Calculated refractive indices at 589 nm with excitons for crystals that contain zirconium

The table lists the refractive indices at 589 nm with excitons of 8 crystals that contain zirconium, calculated with HSE06+BSE in VASP. Structures come from an earlier relaxation with HSE06. The mean atomic mass is fixed by the formula and does not depend on the calculations.

| crystal | structure | mean atomic mass (u) | refractive index at 589 nm, with excitons |
|---|---|---|---|
| Ba2ZrSnO6 | Fm-3m | 58.06 | 2.16 |
| BaZrO3 | I4/mcm | 55.31 | 2.24 |
| ZrSnO4 | I-4m2 | 45.66 | 2.03 |
| SrZrO3 | I4/mcm | 45.37 | 2.18 |
| ZrO2 | fluorite | 41.07 | 2.43 |
| ZrO2 | Pbcn | 41.07 | 2.27 |
| CaZrO3 | I4/mcm | 35.86 | 2.18 |
| ZrTiO4 | Pmma | 33.85 | 2.46 |

Where the mean atomic mass is higher, the refractive index at 589 nm with excitons is mostly lower. BaZrO3 and SrZrO3 run against this: BaZrO3 has the higher mean atomic mass (55.31 u against 45.37 u), yet its refractive index at 589 nm with excitons is higher, 2.24 against 2.18. Values of refractive index at 589 nm with excitons range from 2.03 for ZrSnO4 to 2.46 for ZrTiO4.